**Crystals that contain antimony, maximum atomic spin moment and density of states near the Fermi level from calculation**

This table gives maximum atomic spin moment and density of states near the Fermi level for 8 crystals that contain antimony, all values calculated with PBEsol in VASP 6.6.1.

| crystal | max. spin moment of an atom (μB) | DOS within 0.2 eV of the Fermi level (states/eV per atom) |
|---|---|---|
| RbV2SbO6 (I-42m) | 0.247 | 0.4 |
| LaRu2SbO6 (R32) | 0.715 | 0.6 |
| FeSbTeC (Pmn2_1) | 1.736 | 0.7 |
| LaCrSbO (P4/nmm) | 2.461 | 0.4 |
| Mn2Cu2GeSb (Pmm2) | 3.011 | 0.6 |
| Ba2VMnSb4 (I-4m2) | 3.179 | 0.7 |
| Mn2CuAgSb2 (P-4m2) | 3.522 | 0.5 |
| GdAuSb2 (P4/nmm) | 6.740 | 0.4 |

Of the crystals listed, GdAuSb2 has the largest maximum atomic spin moment (6.740 μB) and RbV2SbO6 the smallest maximum atomic spin moment (0.247 μB). Maximum atomic spin moment and density of states near the Fermi level are not clearly related in these crystals. The 3 crystals that contain oxygen have a mean maximum atomic spin moment of 1.141 μB, the others one of 3.638 μB.

Some of these crystals exist only on paper, and calculations of this kind cannot show whether all of them can be made.